Exercise: comparing electron affinity and minimum direct gap across films with (001) faces

The table below lists the electron affinity and minimum direct gap of 6 films with (001) faces, all calculated with WC in PySCF 2.15.1. A relaxation with PBEsol preceded these calculations and provided the crystal structures.

```
crystal,crystal structure,film,electron affinity (eV),minimum direct gap (eV)
Rh4SbAs3Te4(001),–,"12 Å, Sb at the surface",4.65,0.285
PbTe(001),rock salt,16.1 Å,3.85,0.681
SnTe(001),rock salt,12.6 Å,3.70,0.358
BaSe(001),rock salt,16.4 Å,2.47,1.834
KH(001),–,"11 Å, K at the surface",0.70,3.309
CsKH2(001),–,"11 Å, Cs at the surface",0.40,2.152
```

If we order the crystals by minimum direct gap, the electron affinity mostly falls along the list. Check PbTe(001) and SnTe(001) for yourself. PbTe(001) has the larger minimum direct gap (0.681 eV, against 0.358 eV for SnTe(001)), yet its electron affinity (3.85 eV) is larger than that of SnTe(001) (3.70 eV).